The table lists 14 point defects in crystals that contain tantalum together with their maximum shift of a host atom, density of states near the Fermi level and outward shift of the neighbours, as calculated with PBE in GPAW.

| crystal | crystal structure | defect | max. shift of a host atom (Å) | DOS within 0.4 eV of the Fermi level (states/eV per atom) | mean outward shift of neighbours (Å) |
|---|---|---|---|---|---|
| TaC | rock salt | C vacancy, cell of 31 atoms | 0.0 | 0.33 | 0.04 |
| Ta2VOs | Heusler | V-on-Ta antisite, cell of 32 atoms | 0.0 | 0.68 | -0.03 |
| HfTaC2 | R-3m | Ta-on-Hf antisite, cell of 32 atoms | 0.0 | 0.27 | -0.04 |
| TiTaAl6 | P4/mmm | Al-on-Ta antisite, cell of 32 atoms | 0.1 | 0.33 | 0.03 |
| TiTa3C4 | Pmmm | Ta vacancy (site 1 of 2), cell of 31 atoms | 0.1 | 0.27 | 0.05 |
| TiTaC2 | P4/mmm | C vacancy (next to 4 Ta and 2 Ti), cell of 31 atoms | 0.1 | 0.29 | 0.09 |
| Ta2VC3 | P-3m1 | V vacancy, cell of 23 atoms | 0.1 | 0.33 | 0.04 |
| TaNb2C3 | I4/mmm | C-on-Nb antisite, cell of 30 atoms | 0.1 | 0.31 | 0.00 |
| Ta7W | Im-3m | W vacancy, cell of 31 atoms | 0.1 | 1.20 | -0.11 |
| Ta3Al5 | Pmmm | Al vacancy (site 2 of 4), cell of 31 atoms | 0.1 | 0.48 | -0.04 |
| TaSi3C4 | P3m1 | Ta-on-Si antisite (site 1 of 3), cell of 32 atoms | 0.1 | 0.23 | 0.11 |
| TaGe2 | P6_222 | Ta vacancy, cell of 26 atoms | 0.1 | 0.35 | -0.06 |
| TaWMo | P3m1 | Mo vacancy, cell of 26 atoms | 0.2 | 0.65 | -0.05 |
| TaSiC2 | P3m1 | C vacancy (site 6 of 6), cell of 35 atoms | 0.6 | 0.34 | 0.02 |

Where the density of states near the Fermi level is higher, the outward shift of the neighbours is usually smaller. Compare the C vacancy in TaC with the Ta-on-Hf antisite in HfTaC2. The density of states near the Fermi level is higher for the C vacancy in TaC (0.33 states/eV per atom against 0.27 states/eV per atom), but the outward shift of the neighbours of the C vacancy in TaC is larger (0.04 Å against -0.04 Å). Likewise, the V-on-Ta antisite in Ta2VOs has a higher density of states near the Fermi level than the Ta vacancy in TaGe2 (0.68 states/eV per atom and 0.35 states/eV per atom), while its outward shift of the neighbours is larger, with -0.03 Å for the V-on-Ta antisite in Ta2VOs and -0.06 Å for the Ta vacancy in TaGe2.